### Calculated density of states near the Fermi level and net spin moment per atom: crystals of space group P-6m2 that contain nitrogen

Here you find 6 crystals of space group P-6m2 that contain nitrogen. For each of them, the density of states near the Fermi level and net spin moment per atom were calculated with r2SCAN in the unnamed code, and the table shows the results.

<table>
<tr><th>crystal</th><th>DOS within 0.2 eV of the Fermi level (states/eV per atom)</th><th>net moment per atom (μB)</th></tr>
<tr><td>Ti3CrN4</td><td>0.45</td><td>0.5</td></tr>
<tr><td>TiPbN2</td><td>0.68</td><td>0.3</td></tr>
<tr><td>Ni2BrN</td><td>0.48</td><td>1.0</td></tr>
<tr><td>Ti2Ta3N5</td><td>0.21</td><td>0.2</td></tr>
<tr><td>TiV2CN2</td><td>0.38</td><td>0.3</td></tr>
<tr><td>TiTaCN</td><td>0.49</td><td>0.2</td></tr>
</table>

If you sort the crystals by net spin moment per atom, the density of states near the Fermi level column shows no clear pattern.